Calculated ionisation energy, electron affinity and band gap of films that contain gallium

We calculate the ionisation energy, electron affinity and band gap of 10 films that contain gallium with r2SCAN, using VASP, and collect the values in the table below.

| crystal | crystal structure | film | ionisation energy (eV) | electron affinity (eV) | band gap (eV) |
|---|---|---|---|---|---|
| GaInF6(11-20) | R-3 | 5.2 Å | 10.2 | 5.611 | 4.61 |
| Ga2O3(0001) | R-3c | 4.5 Å | 6.3 | 3.438 | 2.87 |
| GaCuS2(110) | I-42d | 3.8 Å | 5.9 | 3.312 | 2.62 |
| GaInAsN(11-20) | P3m1 | 3.7 Å | 5.5 | 3.447 | 2.10 |
| GaAgSe2(110) | I-42d | 6.3 Å | 5.9 | 4.045 | 1.89 |
| Al4GaSb2As3(11-20) | R3m | 8.3 Å | 5.3 | 4.094 | 1.20 |
| GaSb(10-10) | wurtzite | 14.9 Å | 4.6 | 3.985 | 0.64 |
| Ga3Sb2As(010) | Imm2 | 19.0 Å | 4.7 | 4.176 | 0.57 |
| Al2GaN3(11-20) | P-3m1 | 7.3 Å | 4.7 | 4.181 | 0.53 |
| Al2GaSb3(11-20) | P3m1 | 6.5 Å | 5.0 | 4.771 | 0.27 |

GaInF6(11-20) has the largest band gap in the table, 4.61 eV, and Al2GaSb3(11-20) has the smallest, 0.27 eV. In most cases, a crystal with a larger band gap also has a higher ionisation energy. An exception is GaSb(10-10): its band gap of 0.64 eV is larger than that of Al2GaSb3(11-20) (0.27 eV), while its ionisation energy of 4.6 eV is lower than that of Al2GaSb3(11-20) (5.0 eV). The 4 crystals that contain antimony have a mean band gap of 0.67 eV, the others a mean of 2.44 eV.